Below are effective hole mass, mean nearest-neighbour distance and effective electron mass of 11 sheets that contain chlorine. All values were calculated with PBE+D3(BJ) using VASP.

```
crystal,form,hole mass (mₑ),mean nearest-neighbour distance (Å),electron mass (mₑ)
ZrTiN2Cl2,2 layers,0.32,2.2106,0.3
HfNCl,single layer,0.37,2.3169,0.4
BiTeCl,single layer,0.44,2.9713,0.2
Cd3HgBr3Cl5,single layer,0.90,2.7005,0.8
MgZnCl4,2 layers,1.11,2.4802,0.4
Mg2ZnCl6,single layer,1.41,2.4849,0.7
ZrNCl,2 layers,1.42,2.3361,0.6
CaClF,single layer,1.52,2.5099,0.9
ZrHfN2Cl2,2 layers,1.93,2.3258,0.6
ZrHf3N4Cl4,2 layers,2.35,2.3180,0.6
ScCl3,4 layers,5.36,2.4917,2.3
```

Where the effective electron mass is larger, the effective hole mass is usually larger too. Counterexample: Cd3HgBr3Cl5, effective electron mass 0.8 mₑ, effective hole mass 0.90 mₑ, against ZrNCl, effective electron mass 0.6 mₑ, effective hole mass 1.42 mₑ. The effective electron mass is larger for Cd3HgBr3Cl5, the effective hole mass smaller. ScCl3 has the largest effective electron mass in the table, 2.3 mₑ, and BiTeCl the smallest, 0.2 mₑ.